## Density of states near the Fermi level, degree of spin polarisation near the Fermi level, maximum atomic spin moment and formation energy for a set of crystals that contain manganese

Below are the density of states near the Fermi level, degree of spin polarisation near the Fermi level, maximum atomic spin moment and formation energy of 17 crystals that contain manganese. All values come from PBE calculations run in VASP 6.6.1.

```
crystal      structure  DOS within 0.2 eV of the Fermi level (states/eV per atom)  degree of spin polarisation (%)  max. spin moment of an atom (μB)  formation energy (eV/atom)
LiMnFeNi          Pmmm                                                        0.8                             60.3                             3.446                       0.175
Nb3Mn3Al2          R3m                                                        0.9                             11.4                             2.084                      −0.139
MnFe3Ni2Pd2       P4mm                                                        0.8                             59.0                             3.540                      −0.032
Mn2InNi4Sb        R-3m                                                        0.6                             28.0                             3.606                      −0.126
MnFe2Ni5          Pmmm                                                        0.9                             56.8                             3.239                      −0.044
MnFe2Pd3          P2/m                                                        0.6                             52.4                             3.767                      −0.087
MnIn2FeO6           R3                                                        0.6                             95.5                             3.557                      −1.448
NbMnN            I-4m2                                                        0.8                             29.2                             2.861                      −0.519
La2VMnO6         Fm-3m                                                        0.9                             76.1                             3.739                      −2.686
MnAlSn          P4/nmm                                                        0.5                             13.1                             2.302                      −0.081
Mn3FeSi4            R3                                                        0.7                             52.9                             0.898                      −0.481
Mn3FeSb4          P2/m                                                        0.8                             28.2                             3.210                      −0.007
Mn2Cu2SbAs        P4mm                                                        0.6                             26.2                             2.209                      −0.031
LaMn2Ge2C       P4/mmm                                                        0.7                              9.0                             0.649                      −0.381
Mn2Al2GaGe        P4mm                                                        0.3                              7.2                             2.055                      −0.207
MnCoB8            P2/m                                                        0.4                              4.0                             0.602                      −0.172
Mn6Cd2CN        P4/mmm                                                        0.7                             24.4                             3.146                      −0.022
```

At 3.767 μB, the maximum atomic spin moment of MnFe2Pd3 is the largest in the set, while MnCoB8 comes lowest with 0.602 μB. Crystals with a higher degree of spin polarisation near the Fermi level mostly have a larger maximum atomic spin moment as well, though not in every case. Against this trend, Mn3FeSi4 has a higher degree of spin polarisation near the Fermi level than Mn6Cd2CN (52.9 % and 24.4 %), but its maximum atomic spin moment of 0.898 μB is smaller than the 3.146 μB of Mn6Cd2CN. Similar degrees of spin polarisation near the Fermi level do not mean similar maximum atomic spin moments, as MnFe2Pd3 and Mn3FeSi4 show with 52.4 % and 52.9 % against 3.767 μB and 0.898 μB. Taking the 4 crystals that contain nickel separately, their mean maximum atomic spin moment is 3.458 μB, and that of the others 2.391 μB.

Calculations of this kind do not show whether all of these crystals can be made, and some exist only on paper.